Here the calculated Fermi velocity and density of states near the Fermi level are shown for 10 crystals that contain tin. The values come from PBE calculations carried out in VASP. The crystal structures used here were relaxed beforehand with PBEsol. Unlike the other columns, the mean atomic mass needs no calculation, since it is fixed by the formula alone.

```
crystal   structure  mean Fermi velocity (×10⁵ m/s)  DOS within 0.2 eV of the Fermi level (states/eV per atom)  mean atomic mass (u)
NiCuAgSn      F-43m                           8.515                                                        0.4                 87.20
CdSnSb2         R3m                           4.577                                                        0.2                118.66
Si2Sn        I4/mmm                          12.435                                                        0.5                 58.29
InCuSn         Amm2                          11.065                                                        0.3                 99.03
Na2HgSn       F-43m                           8.042                                                        0.2                 91.32
CuAuSn2       P-3m1                          11.350                                                        0.3                124.48
AuSn      NiAs type                          11.434                                                        0.3                157.84
Ni2AuSn       P-6m2                           4.646                                                        0.5                108.27
MnNiRhSn      F-43m                           4.092                                                        0.7                 83.81
PtSn      NiAs type                           9.744                                                        0.4                156.90
```

For these crystals, the mean atomic mass does not follow the Fermi velocity in any clear way. Among the crystals, 3 contain nickel. Their mean Fermi velocity is 5.751 ×10⁵ m/s, compared with 9.807 ×10⁵ m/s for the remaining ones.